Table of maximum shift of a host atom, maximum gap near the Fermi level and outward shift of the neighbours for point defects in crystals that contain indium

For 9 point defects in crystals that contain indium, the maximum shift of a host atom, maximum gap near the Fermi level and outward shift of the neighbours were calculated with r2SCAN+D3(BJ) in the unnamed plane-wave code and are given in the table.

| crystal | crystal structure | defect | max. shift of a host atom (Å) | max. gap near the Fermi level (eV) | mean outward shift of neighbours (Å) |
|---|---|---|---|---|---|
| Ga3InTe2Se2 | P3m1 | Te vacancy (next to 3 Ga), cell of 31 atoms | 0.2 | 0.21 | -0.20 |
| In4AsP3 | P3m1 | P-on-As antisite, cell of 32 atoms | 0.1 | 0.89 | -0.05 |
| AlGaIn2O6 | P-6m2 | O vacancy (next to 1 Al), cell of 29 atoms | 0.2 | 1.28 | 0.17 |
| InSe | R3m | Se vacancy (site 1 of 2), cell of 27 atoms | 0.4 | 0.87 | -0.32 |
| GaIn3Se3S | P3m1 | In-on-Se antisite (site 3 of 3), cell of 32 atoms | 0.1 | 0.39 | -0.07 |
| YAl6GaIn4N12 | P1 | N vacancy (site 2 of 12), cell of 23 atoms | 0.2 | 1.90 | -0.01 |
| AlIn2Cu3O6 | C2/m | O vacancy (next to 2 Al, 1 Cu and 1 In), cell of 35 atoms | 0.7 | 1.49 | -0.06 |
| Al2GaInN4 | I-4 | In-on-Ga antisite, cell of 40 atoms | 0.2 | 2.53 | 0.16 |
| GaIn3N4 | R3m | N vacancy (site 1 of 4), cell of 31 atoms | 0.1 | 0.94 | -0.07 |

In general, the maximum gap near the Fermi level is larger where the outward shift of the neighbours is larger. The O vacancy in AlGaIn2O6 and the N vacancy in YAl6GaIn4N12 are one exception to this tendency: the O vacancy in AlGaIn2O6 has the larger outward shift of the neighbours (0.17 Å against -0.01 Å), yet its maximum gap near the Fermi level is smaller (1.28 eV against 1.90 eV). The In-on-Ga antisite in Al2GaInN4 has the largest maximum gap near the Fermi level in the set, 2.53 eV, while the Te vacancy in Ga3InTe2Se2 has the smallest maximum gap near the Fermi level, 0.21 eV. Crystals that contain aluminium, 4 in number, have a mean maximum gap near the Fermi level of 1.80 eV, while the rest average 0.66 eV.